For 7 point defects in crystals that contain germanium, the maximum shift of a host atom, maximum gap near the Fermi level and defect formation energy were calculated with r2SCAN+D3(BJ)-ATM using the unnamed plane-wave code. The results are collected in the following table.

| crystal | crystal structure | defect | max. shift of a host atom (Å) | max. gap near the Fermi level (eV) | defect formation energy (eV) |
|---|---|---|---|---|---|
| MgGa2GeN4 | I-4 | Mg vacancy, cell of 39 atoms | 0.09 | 1.7 | 6.94 |
| Si2GeN4 | Imma | N vacancy (next to 2 Ge and 2 Si), cell of 27 atoms | 0.14 | 1.2 | 4.57 |
| SiGeSn2O8 | P2 | Sn-on-Ge antisite, cell of 48 atoms | 0.15 | 3.1 | 0.53 |
| CuGeF6 | P-1 | F vacancy (site 2 of 3), cell of 31 atoms | 0.46 | 1.8 | 3.86 |
| Si2Ge3SnN8 | Pm | N interstitial, cell of 29 atoms | 0.50 | 1.4 | 4.37 |
| GeSnO4 | Cmmm | O interstitial, cell of 25 atoms | 0.70 | 2.1 | 2.18 |
| ScInSiGeO7 | P1 | O interstitial, cell of 34 atoms | 0.91 | 3.5 | 1.53 |

The defect formation energy ranges from 0.53 eV for the Sn-on-Ge antisite in SiGeSn2O8 to 6.94 eV for the Mg vacancy in MgGa2GeN4. On the whole, the maximum gap near the Fermi level is smaller where the defect formation energy is higher, though the tendency is not strict. The Mg vacancy in MgGa2GeN4 and the N vacancy in Si2GeN4 run against this tendency. The Mg vacancy in MgGa2GeN4 has the higher defect formation energy of the two (6.94 eV against 4.57 eV), yet its maximum gap near the Fermi level is larger (1.7 eV against 1.2 eV). Of the crystals in the table, 3 contain oxygen. Their mean defect formation energy is 1.41 eV, while that of the other crystals is 4.94 eV. All defects are taken as neutral. Their energies are given for exchange of atoms with the pure elements.